Table of effective hole mass and minimum direct gap for 11 crystals of space group R3m that contain germanium. The calculations were done in the unnamed code with PBEsol. The column for mean atomic mass is just taken from the formula, no calculation involved.

| crystal | hole mass (mₑ) | minimum direct gap (eV) | mean atomic mass (u) |
|---|---|---|---|
| HfGeN2 | 0.58 | 1.371 | 69.78 |
| Si7Ge3 | 0.17 | 1.082 | 41.45 |
| GaInGeO4 | 3.56 | 1.683 | 45.88 |
| GeTe | 0.14 | 0.524 | 100.11 |
| GeC | 0.45 | 3.201 | 42.32 |
| Si4GeC5 | 0.51 | 2.580 | 24.50 |
| CsGeBr3 | 0.05 | 0.466 | 89.05 |
| CsGeI3 | 0.15 | 0.748 | 117.25 |
| Si3Ge11 | 0.07 | 0.326 | 63.08 |
| Ti2Pt2SiGe | 0.70 | 1.197 | 97.77 |
| SiGe4SnN8 | 0.71 | 1.506 | 39.24 |

Effective hole mass and minimum direct gap tend to go up together here: where the effective hole mass is larger, the minimum direct gap is mostly larger as well. Compare Ti2Pt2SiGe with GeC: effective hole mass is 0.70 mₑ and 0.45 mₑ, minimum direct gap is 1.197 eV and 3.201 eV. So Ti2Pt2SiGe has the larger effective hole mass but the smaller minimum direct gap. The effective hole mass runs from 0.05 mₑ for CsGeBr3 up to 3.56 mₑ for GaInGeO4.